For 12 crystals of three elements, the table gives the Fermi velocity and density of states near the Fermi level that PBEsol+SOC calculations in FLEUR yield. We use crystal structures that r2SCAN relaxed beforehand. The formula alone fixes the mean atomic mass, so this column does not depend on the calculations.

| crystal | structure | mean Fermi velocity (×10⁵ m/s) | mean atomic mass (u) | DOS within 0.2 eV of the Fermi level (states/eV per atom) |
|---|---|---|---|---|
| TaNbW2 | Heusler | 6.846 | 160.38 | 0.683 |
| TiTaW2 | Heusler | 4.945 | 149.12 | 1.219 |
| TaWMo2 | P2/m | 7.173 | 139.17 | 0.410 |
| TaRuGe | P-6m2 | 5.642 | 118.22 | 0.511 |
| RuMoGe | P-6m2 | 5.101 | 89.88 | 0.380 |
| NbRuGe | P-6m2 | 5.539 | 88.87 | 0.510 |
| Zr2TiIn | P4/mmm | 2.816 | 86.28 | 0.973 |
| VRuGe | P-6m2 | 3.940 | 74.88 | 0.746 |
| Zr2TiZn | P4/mmm | 2.552 | 73.92 | 1.248 |
| Zr2TiAl | P4/mmm | 3.193 | 64.32 | 1.100 |
| Al2SbAs | P4/mmm | 6.466 | 62.66 | 0.491 |
| Al2SbP | P4/mmm | 5.969 | 51.67 | 0.496 |

When we move to crystals whose Fermi velocity is higher, the density of states near the Fermi level mostly becomes lower. TaNbW2 runs against this tendency: its Fermi velocity is higher than that of RuMoGe (6.846 ×10⁵ m/s against 5.101 ×10⁵ m/s), yet its density of states near the Fermi level is higher (0.683 states/eV per atom against 0.380 states/eV per atom). Splitting the table, we find a mean Fermi velocity of 2.854 ×10⁵ m/s for the 3 crystals that contain zirconium and of 5.736 ×10⁵ m/s for all others. When one element moves down its group and the rest stays the same, the Fermi velocity increases each time: VRuGe 3.940 ×10⁵ m/s, NbRuGe 5.539 ×10⁵ m/s, TaRuGe 5.642 ×10⁵ m/s.